### Computed band gap and volume per atom of selected crystals that contain phosphorus

The band gap and volume per atom of 18 crystals that contain phosphorus were computed with VASP 6.6.1, using r2SCAN, and are shown in the following table.

```
crystal           structure  band gap (eV)  volume per atom (Å³)
Co2P           antifluorite          0.000                11.090
Ga6PN5                 P3m1          0.000                12.686
WP                 wurtzite          0.000                16.263
Al4B4SbAsP6            Imm2          0.234                17.003
CuGeP2                 Ama2          0.000                18.541
Al3In5P8               C2/m          0.000                19.401
Al3GaP4                Pmm2          0.000                19.779
Al2Ga6AsP7             P3m1          1.607                20.591
ZnHgP          half-Heusler          0.000                20.641
Ga5AsP4                  Cm          1.752                20.718
Ga3SbAs2P2               Cm          0.000                22.838
Si3Sn3P8                 Pm          0.000                23.585
Al5Sb2P3                R3m          0.640                23.844
Al3Ga3Sb2As3P            Cm          1.168                24.281
Ga6Sb3As2P             P31m          0.000                25.304
Ga2SbAs2P              Imm2          0.000                25.403
GaIn4Sb3P2               Cm          0.000                29.875
K2PbPCl                Cmmm          0.000                33.383
```

No crystal in the table exceeds the volume per atom of K2PbPCl, which is 33.383 Å³, and none falls below that of Co2P, which is 11.090 Å³. We see no clear connection between the volume per atom and the band gap of these crystals.